Computed formation energy, shear modulus and mean nearest-neighbour distance of crystals that contain iodine

The table covers 8 crystals that contain iodine. Their formation energy, shear modulus and mean nearest-neighbour distance were not measured but calculated, using PET-OMat-S as implemented in UPET. The mean atomic mass was worked out from the formula and was not part of the computed results.

```
crystal                formation energy (eV/atom)  shear modulus (GPa)  mean nearest-neighbour distance (Å)  mean atomic mass (u)
Cs2SnPbI6 (Pmn2_1)                         -1.135                    4                                 3.34                   135
Cs3SbAsI9 (P3m1)                           -0.996                    4                                 3.19                   124
CsRbCdSnI6 (P2/m)                          -1.057                    6                                 3.23                   121
AgI (zinc blende)                          -0.379                    5                                 2.87                   117
SrCaAsI (Pmm2)                             -1.172                    3                                 2.96                    82
Mg4Cd2P2I5Cl (I4/mmm)                      -0.668                   23                                 2.87                    75
KScI2N2 (P4/mbm)                           -0.971                   10                                 2.35                    61
Ca2MgZnI2N2 (Cmm2)                         -0.767                   12                                 2.31                    56
```

The shear modulus was highest for Mg4Cd2P2I5Cl and lowest for SrCaAsI, with values of 23 GPa and 3 GPa. A higher formation energy tended to go with a higher shear modulus in this table. Not every pair followed it. AgI had a higher formation energy than KScI2N2 (-0.379 eV/atom against -0.971 eV/atom), but a shear modulus of 5 GPa, which was lower than the 10 GPa of KScI2N2. Averaged over the 3 crystals that contain caesium, the shear modulus was 5 GPa. For the remaining crystals the mean was 11 GPa.